For 15 sheets that contain indium, the table reports the band gap and energy above the bulk, computed at the PBE+D3(BJ) level in VASP.

```json
[
  {"crystal": "YInTe2Cl2", "form": "single layer", "band gap (eV)": 1.821, "energy above the bulk (J/m²)": 0.2},
  {"crystal": "In3TeSeS", "form": "3 layers", "band gap (eV)": 0.735, "energy above the bulk (J/m²)": 0.3},
  {"crystal": "In6TeSe2S3", "form": "2 layers", "band gap (eV)": 1.057, "energy above the bulk (J/m²)": 0.3},
  {"crystal": "Ga3InSe4", "form": "2 layers", "band gap (eV)": 1.259, "energy above the bulk (J/m²)": 0.3},
  {"crystal": "InPN2", "form": "2 layers", "band gap (eV)": 0.000, "energy above the bulk (J/m²)": 0.4},
  {"crystal": "ScInSe3", "form": "single layer", "band gap (eV)": 0.805, "energy above the bulk (J/m²)": 0.4},
  {"crystal": "Al2GaInSe6", "form": "single layer", "band gap (eV)": 0.392, "energy above the bulk (J/m²)": 0.4},
  {"crystal": "InCuTe2", "form": "single layer", "band gap (eV)": 0.835, "energy above the bulk (J/m²)": 0.5},
  {"crystal": "InSb3Te5Se", "form": "single layer", "band gap (eV)": 0.278, "energy above the bulk (J/m²)": 0.5},
  {"crystal": "InSb3Te4Se2", "form": "single layer", "band gap (eV)": 0.315, "energy above the bulk (J/m²)": 0.5},
  {"crystal": "InSbTe3", "form": "3 layers", "band gap (eV)": 0.000, "energy above the bulk (J/m²)": 0.5},
  {"crystal": "In2Bi2As3Br3", "form": "2 layers", "band gap (eV)": 0.000, "energy above the bulk (J/m²)": 0.5},
  {"crystal": "In6Te3Se2S", "form": "2 layers", "band gap (eV)": 0.690, "energy above the bulk (J/m²)": 0.5},
  {"crystal": "InSb", "form": "2 layers", "band gap (eV)": 0.000, "energy above the bulk (J/m²)": 0.9},
  {"crystal": "In2BiSb", "form": "2 layers", "band gap (eV)": 0.000, "energy above the bulk (J/m²)": 0.9}
]
```

Of the crystals listed, 5 contain antimony. Their mean band gap is 0.119 eV, against 0.759 eV for the remainder. The energy above the bulk and the band gap broadly move in opposite directions: where the energy above the bulk is higher, the band gap is usually smaller. One case that departs from this is InCuTe2, whose energy above the bulk of 0.5 J/m² exceeds the 0.4 J/m² of InPN2, while its band gap of 0.835 eV is larger than the 0.000 eV of InPN2.